For 9 films with (100) faces, surface energy and work function were calculated with PBEsol using GPAW 26.7.0. The results are listed below.

```
crystal        crystal structure    film  surface energy (J/m²)  work function (eV)
MoSiGe(100)                 Pnma   6.2 Å                    2.3               4.936
PtIrSi2(100)              Pmn2_1   5.3 Å                    2.1               4.931
TaCrO4(100)                 Cmmm  12.9 Å                    1.6               4.922
Ir2RuSi6(100)             I4/mmm   3.9 Å                    1.4               4.763
TiNiGe2(100)              Pmn2_1   7.7 Å                    1.3               4.359
MgAg3(100)                I4/mmm   6.1 Å                    1.1               4.146
Ti2SiGe(100)              Pmn2_1   5.5 Å                    1.9               4.112
AlGa(100)                   C2/m   9.5 Å                    0.8               4.106
CaN2(100)                 I4/mmm   8.9 Å                    0.7               2.592
```

At the top of the work function range is MoSiGe(100) with 4.936 eV. At the bottom is CaN2(100) with 2.592 eV. Surface energy generally follows work function: crystals whose work function is larger mostly have a higher surface energy. Ir2RuSi6(100) and Ti2SiGe(100) run against this tendency. Ir2RuSi6(100) has the larger work function, 4.763 eV against 4.112 eV, yet its surface energy is lower: 1.4 J/m² against 1.9 J/m². Mean work function is 4.686 eV for the 4 crystals that contain silicon and 4.025 eV for the rest.